## Computed band gaps for crystals that contain oxygen

For 18 crystals that contain oxygen, the table gives the band gaps as HSE06@PBE calculations in GPAW yield them. The crystal structures rest on a relaxation with r2SCAN, carried out before the present calculations. The mean atomic mass does not come from the calculations but follows directly from the formula.

| crystal | structure | mean atomic mass (u) | band gap (eV) |
|---|---|---|---|
| AlNO4 | I-4 | 17.50 | 8.107 |
| MgZnO2 | Imma | 30.42 | 3.744 |
| MgZnGeO4 | C2/m | 32.33 | 4.236 |
| Ge2SnO6 | C2 | 40.00 | 4.457 |
| Sr2CaMoO6 | Fm-3m | 40.73 | 3.907 |
| YOF | P4/nmm | 41.30 | 6.665 |
| MgZnCdO3 | P1 | 41.68 | 2.558 |
| TaNb5O15 | P1 | 42.16 | 4.612 |
| Si2SnPbO8 | Imm2 | 42.51 | 3.087 |
| Zn2SnO4 | Imma | 44.78 | 2.813 |
| WMoO6 | Pc | 46.97 | 3.401 |
| HfSi2PbO8 | P3 | 47.49 | 3.574 |
| HfGe2SnO8 | P2 | 47.54 | 4.106 |
| BaMgTe2O7 | Ama2 | 48.08 | 3.806 |
| ZnAg2O4 | I4_1/a | 49.30 | 2.085 |
| Cs3RbAs4O8 | Pm | 56.99 | 5.157 |
| La2LuAlO6 | R3 | 57.58 | 6.166 |
| BaSrHf2O6 | I-42m | 67.79 | 5.663 |

Knowing the mean atomic mass of a crystal here tells little about its band gap. A mean band gap of 3.087 eV characterizes the 5 crystals that contain zinc, while the remaining crystals average 4.824 eV. For Sr2CaMoO6 the mean atomic mass is 40.73 u and for YOF it is 41.30 u, almost the same, but the band gap reaches 3.907 eV and 6.665 eV respectively. Of all entries, AlNO4 shows the largest band gap (8.107 eV), while ZnAg2O4 shows the smallest (2.085 eV).